### Maximum atomic spin moment and density of states near the Fermi level for crystals of space group F-43m

Calculated values of maximum atomic spin moment and density of states near the Fermi level for 12 crystals of space group F-43m follow. Method: r2SCAN. Program: VASP. The crystal structures were relaxed beforehand with PBE.

| crystal | max. spin moment of an atom (μB) | DOS within 0.2 eV of the Fermi level (states/eV per atom) |
|---|---|---|
| CuSO4 | 0.7 | 0.869 |
| BaLiTiH6 | 0.8 | 0.697 |
| BaSrMgReO6 | 0.8 | 0.359 |
| CoW2Si | 1.2 | 0.390 |
| BaSrHfRuO6 | 1.4 | 0.269 |
| CaZrRuPbO6 | 1.5 | 0.259 |
| TaCo4W | 1.6 | 0.912 |
| LaLuCrGa6 | 2.9 | 0.361 |
| SrCrPbBiSe6 | 2.9 | 0.695 |
| LaNdCrGa6 | 3.0 | 0.687 |
| BaSrFeBiSe6 | 3.3 | 0.542 |
| MnGaNiPt | 3.9 | 0.629 |

For TaCo4W the density of states near the Fermi level is 0.912 states/eV per atom, the highest density of states near the Fermi level listed. For CaZrRuPbO6 it is 0.259 states/eV per atom, the lowest density of states near the Fermi level listed. No trend links the density of states near the Fermi level to the maximum atomic spin moment among the listed crystals. The density of states near the Fermi level of BaLiTiH6 and of SrCrPbBiSe6 is almost equal, 0.697 states/eV per atom against 0.695 states/eV per atom. The maximum atomic spin moment is not: 0.8 μB against 2.9 μB.